## Summary of volume per atom and density for crystals that contain oxygen

Listed here are 7 crystals that contain oxygen with their volume per atom and density, all calculated at the r2SCAN level using VASP.

| crystal | volume per atom (Å³) | density (g/cm³) |
|---|---|---|
| Ga6O (R-3m) | 20.5 | 5.0 |
| RbAsO2 (Pbcm) | 19.9 | 4.0 |
| Ba2Ta2O7 (Imma) | 14.9 | 7.6 |
| BaNbO3 (P6_3/mmc) | 14.2 | 6.5 |
| ZnCdBi4O12 (Pm) | 13.8 | 8.1 |
| Mg3Zn4O7 (Cm) | 11.8 | 4.5 |
| SiGe3O8 (Pmmm) | 9.0 | 5.8 |

Of these crystals, ZnCdBi4O12 has the highest density, at 8.1 g/cm³, whilst RbAsO2 has the lowest density, at 4.0 g/cm³. In this table there is no clear relation between volume per atom and density. The density follows from the mean atomic mass over the volume per atom, times 1.6605 to convert from u per Å³ to g/cm³.